Work function and density of states near the Fermi level across films that contain niobium

This table holds work function and density of states near the Fermi level for 11 films that contain niobium. The values come from PBEsol calculations in SIESTA. Before these calculations, each structure was relaxed with PBE.

```
crystal           crystal structure    film  work function (eV)  DOS within 0.2 eV of the Fermi level (states/eV per atom)
TiNb2MoN4(11-20)              P-6m2   4.4 Å                 3.5                                                       0.48
NbC(001)                  rock salt  11.2 Å                 3.7                                                       0.36
NbMoN2(11-20)              P6_3/mmc   7.2 Å                 3.7                                                       0.61
Nb2Mo3(100)                    C2/m  19.6 Å                 3.7                                                       0.64
TaNbCN(100)                    Imm2   7.5 Å                 3.9                                                       0.68
NbP(11-20)                  WC type  11.6 Å                 3.9                                                       0.52
NbV(010)                       Cmmm   9.3 Å                 4.1                                                       1.51
Nb2WMo2(010)                   Fmm2   9.1 Å                 4.2                                                       0.89
Nb2WMo(010)                    Cmm2   9.2 Å                 4.2                                                       0.90
NbW(010)                       Cmme   9.1 Å                 4.4                                                       0.91
TiNbSi4(010)                   Amm2   3.6 Å                 4.5                                                       0.97
```

TiNbSi4(010) has the largest work function in the table (4.5 eV), and TiNb2MoN4(11-20) has the smallest (3.5 eV). The density of states near the Fermi level tends to be higher where the work function is larger. One exception: NbP(11-20) has a larger work function than Nb2Mo3(100) (3.9 eV against 3.7 eV), while its density of states near the Fermi level is lower (0.52 states/eV per atom against 0.64 states/eV per atom). Mean work function: 4.3 eV for the 3 crystals that contain tungsten, 3.9 eV for the rest.